# Crystals of space group Cmmm: density, formation energy and volume per atom

Below are 8 crystals of space group Cmmm with their density, formation energy and volume per atom. Each value was computed in MACE at the MACE-MPA-0 level.

| crystal | density (g/cm³) | formation energy (eV/atom) | volume per atom (Å³) |
|---|---|---|---|
| TaV | 12.046 | 0.071 | 15.98 |
| TiW | 11.970 | -0.025 | 16.07 |
| Fe7Co5Pt2 | 10.184 | -0.033 | 12.53 |
| YTaO4 | 6.798 | -3.321 | 13.59 |
| AlMo | 6.678 | -0.124 | 15.29 |
| InSbS2O2 | 4.970 | -0.817 | 18.52 |
| LiNb2O5 | 4.416 | -2.521 | 12.82 |
| CaAl8InCo2 | 3.708 | -0.287 | 18.24 |

Of all entries, InSbS2O2 shows the largest volume per atom, 18.52 Å³. At the other end is Fe7Co5Pt2, with 12.53 Å³. Sorting by volume per atom does not sort the density in any clear way. Density is the mean atomic mass divided by the volume per atom. With mass in u and volume in Å³, multiplying by 1.6605 gives g/cm³.